Gap between filled and empty levels and maximum shift of a host atom for point defects in crystals that contain selenium

Calculated gap between filled and empty levels and maximum shift of a host atom of 18 point defects in crystals that contain selenium are given below. Method: GFN1-xTB. Program: tblite 0.8.0.

```
crystal     crystal structure                                                      defect  gap between filled and empty levels (eV)  max. shift of a host atom (Å)
WSe2                 P6_3/mmc                           Se interstitial, cell of 25 atoms                                      0.56                           1.59
WMo3Se8                 P-6m2                           Se interstitial, cell of 37 atoms                                      0.71                           1.41
Mo2Se3S                  P3m1                           Mo interstitial, cell of 25 atoms                                      0.00                           1.33
WMoSe4                  P-6m2                            W interstitial, cell of 25 atoms                                      0.00                           1.27
ZrSe2                  Pca2_1                                Zr vacancy, cell of 23 atoms                                      0.36                           0.90
W3MoSe6S2                P3m1                  Se vacancy (site 3 of 6), cell of 35 atoms                                      0.41                           0.18
W4Se7S                   P3m1                  Se vacancy (site 3 of 7), cell of 35 atoms                                      0.44                           0.18
W2Se3S                  P-6m2                            F interstitial, cell of 37 atoms                                      0.00                           0.16
W4SeS7                      –            S vacancy (site 2 of 3), sheet, cell of 35 atoms                                      1.41                           0.16
W2Mo2Se3S5                 Pm  Se-on-Mo antisite (next to 5 S and 1 Se), cell of 24 atoms                                      0.25                           0.11
W3MoSe8                  Pmm2                  Se vacancy (site 1 of 4), cell of 23 atoms                                      0.20                           0.11
WMo2Se6                     –    Se-on-Mo antisite (site 1 of 2), sheet, cell of 27 atoms                                      0.30                           0.10
ZrSeS                    Imma                                 S vacancy, cell of 23 atoms                                      0.15                           0.09
WSeS                    P-6m2                                 S vacancy, cell of 23 atoms                                      0.10                           0.07
TiSe2                       –                  Se-on-Ti antisite, sheet, cell of 36 atoms                                      0.00                           0.07
W2Mo2TeSe7               P3m1                  W vacancy (next to 6 Se), cell of 35 atoms                                      0.00                           0.05
WMoSe2S2                   Cm   W-on-Mo antisite (next to 5 S and 1 Se), cell of 24 atoms                                      0.98                           0.04
TiSeS                       –                   S-on-Se antisite, sheet, cell of 36 atoms                                      0.10                           0.04
```

In this table, gap between filled and empty levels does not follow maximum shift of a host atom in any clear way.